In the table, calculated values of the band gaps are given for 8 crystals that contain oxygen. The calculations were performed with VASP at the G0W0@PBEsol level. The crystal structures had been relaxed beforehand with LDA. Unlike the other quantities, the mean atomic mass follows from the composition alone and was not obtained from the calculations.

```
crystal                    mean atomic mass (u)  band gap (eV)
BaZrO3 (cubic perovskite)                 55.31            4.8
HfGeO4 (Cmmm)                             52.52            3.6
NaTaO3 (cubic perovskite)                 50.39            3.7
AlGaIn2O6 (P-6m2)                         42.23            3.8
GaCuO2 (P6_3/mmc)                         41.32            2.3
SrTiO3 (cubic perovskite)                 36.70            3.5
AlAuC2O6 (R-3)                            34.40            3.6
AlCuO2 (P6_3/mmc)                         30.63            3.0
```

Of all entries, BaZrO3 has the largest band gap and GaCuO2 the smallest, with 4.8 eV and 2.3 eV respectively. A tendency is observed for the mean atomic mass to be higher where the band gap is larger.

A departure from this tendency is seen for AlGaIn2O6 and HfGeO4. Although the band gap of AlGaIn2O6 (3.8 eV) is larger than that of HfGeO4 (3.6 eV), its mean atomic mass is lower, at 42.23 u against 52.52 u. An exception is likewise recorded for AlAuC2O6 relative to GaCuO2. The larger band gap belongs to AlAuC2O6, at 3.6 eV against 2.3 eV, yet a mean atomic mass of 34.40 u is obtained for AlAuC2O6, which is lower than the 41.32 u of GaCuO2.